Minimum direct gap and effective electron mass computed for a set of crystals that contain yttrium

The minimum direct gap and effective electron mass of 7 crystals that contain yttrium were computed at the PBE level with CP2K. The table below collects the results. Before these calculations, the structures had been relaxed with PBEsol.

| crystal | structure | minimum direct gap (eV) | electron mass (mₑ) |
|---|---|---|---|
| Y2Si2O7 | C2/m | 4.991 | 0.5 |
| YTaO4 | P2/c | 4.464 | 1.7 |
| YTaO4 | P2_1 | 3.347 | 1.4 |
| YScInN3 | Imm2 | 1.522 | 0.4 |
| Y3ScGa4In4N12 | P3m1 | 1.395 | 0.2 |
| YInN2 | P-3m1 | 1.044 | 0.3 |
| Y5GaN6 | P-6m2 | 1.034 | 0.4 |

Crystals with a larger effective electron mass mostly had a larger minimum direct gap as well. One exception was Y5GaN6: its effective electron mass was larger than that of Y3ScGa4In4N12 (0.4 mₑ against 0.2 mₑ), yet its minimum direct gap was smaller (1.034 eV against 1.395 eV). The calculated minimum direct gap was largest for Y2Si2O7 (4.991 eV) and smallest for Y5GaN6 (1.034 eV). Averaged over the 3 crystals that contain oxygen, the minimum direct gap was 4.267 eV. For the remaining crystals the mean was 1.249 eV.